This entry collects maximum atomic spin moment and volume per atom of 6 crystals of three elements. We calculated everything with HSE06, using the unnamed code. Mean atomic mass is worked out from the formula, not computed in the runs.

```
crystal  structure  mean atomic mass (u)  max. spin moment of an atom (μB)  volume per atom (Å³)
Er3InN       Pm-3m                   126                              3.01                  21.5
ErWO4         Cmmm                    69                              2.96                  12.8
SrRuO3      I4/mcm                    47                              1.13                  11.9
Ti3CrN4      Pm-3m                    31                              2.29                   9.2
TiCrN2      P4/mmm                    32                              2.36                   9.1
TiCr3N4      Pm-3m                    32                              2.47                   9.1
```

Among the crystals, 3 contain chromium. Their mean volume per atom is 9.1 Å³, against 15.4 Å³ for the remaining ones. Volume per atom and mean atomic mass tend to go up together here: where the volume per atom is larger, the mean atomic mass is mostly higher as well. Ti3CrN4 and TiCrN2 don't fit this. The volume per atom of Ti3CrN4 is larger (9.2 Å³ vs. 9.1 Å³), but its mean atomic mass of 31 u is lower than the 32 u of TiCrN2.